Results for crystals of space group P-4m2: band gaps

For 7 crystals of space group P-4m2, band gaps were calculated with rSCAN in VASP. The table sums up what came out. The geometries were taken as relaxed with r2SCAN, a different method from the one used for these results. The mean atomic mass in the table is not a calculated result. It follows directly from the formula.

| crystal | band gap (eV) | mean atomic mass (u) |
|---|---|---|
| WMo3N2 | 0.0 | 83 |
| AlAgSe2 | 1.3 | 73 |
| Si14GePb | 0.2 | 42 |
| HfSi3O8 | 5.2 | 33 |
| ZrTi3O8 | 2.4 | 30 |
| ZrSi3O8 | 5.2 | 25 |
| TiSi3O8 | 4.6 | 22 |

If we split the table, the 4 crystals that contain oxygen come to 4.3 eV on average for band gap, and the remaining ones to 0.5 eV. In most cases a higher mean atomic mass goes along with a smaller band gap. HfSi3O8 and TiSi3O8 are a case where it does not hold. HfSi3O8 has 33 u for mean atomic mass and TiSi3O8 has 22 u, yet the band gap of HfSi3O8 is larger, at 5.2 eV against 4.6 eV.